For 11 films that contain titanium, surface energy and mean nearest-neighbour distance were calculated with PET-OMat-S+D3(BJ) using UPET. The results are listed below.

| crystal | crystal structure | film | surface energy (J/m²) | mean nearest-neighbour distance (Å) |
|---|---|---|---|---|
| Ti2NiPtSi2(010) | Pmc2_1 | 7.2 Å | 3.0 | 2.405 |
| Ti2GaPt2Sb(110) | I-42d | 8.6 Å | 2.1 | 2.547 |
| HfTiO4(100) | Pmma | 5.8 Å | 1.1 | 1.915 |
| TiSnS4(110) | Imma | 7.5 Å | 0.5 | 2.396 |
| Li2TiO3(010) | C2/c | 8.6 Å | 2.5 | 1.906 |
| TiSiC2(11-20) | P6_3mc | 8.1 Å | 2.3 | 1.883 |
| ZrTiO4(001) | P2/c | 10.3 Å | 1.2 | 1.941 |
| Sr2TiSnO6(100) | I4/m | 5.6 Å | 1.1 | 2.020 |
| MgTi2O5(001) | Cmcm | 10.1 Å | 1.4 | 1.849 |
| TiO2(001) | I4_1/amd | 4.8 Å | 1.3 | 1.935 |
| Ti3Pt3SiGe2(100) | I-4m2 | 6.3 Å | 2.5 | 2.501 |

At the top of the mean nearest-neighbour distance range is Ti2GaPt2Sb(110) with 2.547 Å. At the bottom is MgTi2O5(001) with 1.849 Å. Across these crystals, surface energy and mean nearest-neighbour distance vary without a clear connection.